The table below lists the density and mean nearest-neighbour distance of 13 crystals that contain phosphorus, which I calculated with PET-OMAD-S in UPET. One column differs from the others: the mean atomic mass is given by the formula, not by the calculations.

| crystal | structure | density (g/cm³) | mean atomic mass (u) | mean nearest-neighbour distance (Å) |
|---|---|---|---|---|
| RuP4 | P-1 | 4.878 | 44.99 | 2.213 |
| Cu5PdAs2P2 | Fmm2 | 6.540 | 63.59 | 2.307 |
| AlGaInP3 | Cm | 3.856 | 50.74 | 2.386 |
| Ga2InP3 | P6_3mc | 4.395 | 57.86 | 2.389 |
| Al2Ga3InAs4P2 | P1 | 4.507 | 61.63 | 2.408 |
| GaInP2 | P-4m2 | 4.514 | 61.62 | 2.417 |
| GaIn3AsP3 | Amm2 | 4.886 | 72.75 | 2.464 |
| AlGa2In3As3P3 | P31m | 4.766 | 69.05 | 2.473 |
| GaIn3As2P2 | Cm | 5.117 | 78.25 | 2.478 |
| GaIn3As2P2 | Pm | 5.128 | 78.25 | 2.490 |
| GaIn2AsP2 | P3m1 | 4.919 | 72.71 | 2.493 |
| GaInSbP | R3m | 5.206 | 84.32 | 2.547 |
| In2AsP | Pmm2 | 5.200 | 83.88 | 2.581 |

The density ranges from 3.856 g/cm³ for AlGaInP3 up to 6.540 g/cm³ for Cu5PdAs2P2. Broadly, I see mean atomic mass and density rising and falling together here, in the sense that a higher mean atomic mass tends to come with a higher density. I would point to GaIn3As2P2 (Cm) and Cu5PdAs2P2 as a case that goes against this. Although GaIn3As2P2 (Cm) has the higher mean atomic mass (78.25 u, compared with 63.59 u), its density (5.117 g/cm³) is lower than that of Cu5PdAs2P2 (6.540 g/cm³). Although the atoms of GaIn3As2P2 (Cm) are heavier, it is less dense than Cu5PdAs2P2. The reason is that they take up more room, 25.4 Å³ per atom against 16.1 Å³. If I average the density over the 10 crystals that contain gallium, I get 4.729 g/cm³. For the rest the mean is 5.539 g/cm³.